# Poisson's ratio and elastic constant C12 for a set of crystals that contain tellurium

This section reports the Poisson's ratio and elastic constant C12 of 15 crystals that contain tellurium. The values were computed at the PET-MAD-S 1.6 level using UPET 0.3.1.

| crystal | structure | Poisson's ratio | C12 (GPa) |
|---|---|---|---|
| GaAgTeSe | P3m1 | 0.39 | 39.6 |
| MgCu2PbTe4 | I-4 | 0.37 | 37.1 |
| Tl2CuAgTe4 | I-4 | 0.36 | 36.9 |
| Mg4Hg2Te3Se3 | P3m1 | 0.35 | 34.3 |
| ZnSn2Te3 | P-3m1 | 0.34 | 38.0 |
| MgBeHg2Te4 | P3m1 | 0.34 | 32.1 |
| Mg4TeSeS2 | P3m1 | 0.33 | 37.3 |
| Mg5Te3Se2 | R3m | 0.33 | 29.0 |
| Zn3CdTe2Se2 | P3m1 | 0.31 | 33.2 |
| Ga3AgAs2Te2 | P-4m2 | 0.30 | 21.8 |
| Zn4TeSe2S | P3m1 | 0.29 | 42.1 |
| LiSbTe2 | P-3m1 | 0.26 | 18.1 |
| ScInTe2 | R-3m | 0.21 | 15.8 |
| Ga2TeS2 | I4_1md | 0.21 | 14.4 |
| B2TeS2 | I4_1md | 0.15 | 21.7 |

The elastic constant C12 ranges from 14.4 GPa for Ga2TeS2 to 42.1 GPa for Zn4TeSe2S. A higher elastic constant C12 usually goes together with a higher Poisson's ratio in this table. Zn4TeSe2S and Mg4Hg2Te3Se3 run against this tendency. Zn4TeSe2S has the higher elastic constant C12 (42.1 GPa against 34.3 GPa), yet its Poisson's ratio is lower (0.29 against 0.35). A mean elastic constant C12 of 35.9 GPa is found for the 6 crystals that contain selenium. The rest of the table gives a mean of 26.2 GPa.